Calculations with rev-vdW-DF2 in VASP provide the density of states near the Fermi level and density of the 12 crystals that contain indium compiled below. The mean atomic mass is not a result of the calculations but follows directly from the chemical formula.

| crystal | structure | DOS within 0.2 eV of the Fermi level (states/eV per atom) | density (g/cm³) | mean atomic mass (u) |
|---|---|---|---|---|
| InB3As2N2 | P3m1 | 0.149 | 5.4 | 40.6 |
| InGe2SbO5 | P3m1 | 0.322 | 5.4 | 51.3 |
| AlInPBr | P4mm | 0.376 | 4.0 | 63.2 |
| In2Se3 | R3m | 0.554 | 5.6 | 93.3 |
| In2Se3 | P-3m1 | 0.267 | 5.9 | 93.3 |
| InCuSn | I4mm | 0.454 | 7.8 | 99.0 |
| In3Sb2N | Immm | 0.347 | 7.1 | 100.3 |
| In2GeTe3S | R3m | 0.239 | 6.1 | 102.4 |
| GaInSbI | P3m1 | 0.367 | 4.9 | 108.3 |
| InCuBi | I4mm | 0.423 | 9.3 | 129.1 |
| LuIn3 | Cu3Au type | 0.412 | 9.0 | 129.9 |
| InCuAu2 | Pmmm | 0.297 | 13.9 | 143.1 |

The data show a tendency for the mean atomic mass to be higher in crystals whose density is higher. Comparing In2Se3 (P-3m1) with GaInSbI gives a counterexample. The density of In2Se3 (P-3m1) (5.9 g/cm³) exceeds that of GaInSbI (4.9 g/cm³), while the mean atomic mass of In2Se3 (P-3m1) (93.3 u) is lower than that of GaInSbI (108.3 u).

GaInSbI has heavier atoms than In2Se3 (P-3m1) and is nonetheless less dense. The explanation is its larger volume per atom, 36.6 Å³ against 26.1 Å³, since density is the mean atomic mass over the volume per atom. InCuAu2 has the highest density in the table (13.9 g/cm³), and AlInPBr the lowest density (4.0 g/cm³). A mean density of 10.3 g/cm³ is found for the 3 crystals that contain copper, against 5.9 g/cm³ for the rest.